Calculations with PBE in Quantum ESPRESSO supplied the band gaps shown below for 7 crystals that contain bromine. The crystal structures had previously been relaxed with r2SCAN. Mean atomic masses are derived from the formulae, not from the calculations.

| crystal | band gap (eV) | mean atomic mass (u) |
|---|---|---|
| CsPbBr3 (cubic perovskite) | 1.67 | 115.96 |
| KAgBr2 (P-3m1) | 2.26 | 76.69 |
| CsRbSiI5Br (Imm2) | 0.32 | 106.76 |
| CsGeIBr2 (Amm2) | 0.90 | 98.45 |
| CsPbBr2Cl (P4/mmm) | 1.72 | 107.07 |
| Pb4IBr7 (Cm) | 2.48 | 126.25 |
| Cs2Pb2Br3Cl3 (Fmmm) | 1.74 | 102.63 |

No crystal in the table exceeds the band gap of Pb4IBr7, which is 2.48 eV, and none falls below that of CsRbSiI5Br, which is 0.32 eV. The mean atomic mass and the band gap show no clear relation in this table. CsRbSiI5Br and CsPbBr2Cl have almost the same mean atomic mass (106.76 u and 107.07 u), but their band gaps differ clearly: 0.32 eV against 1.72 eV.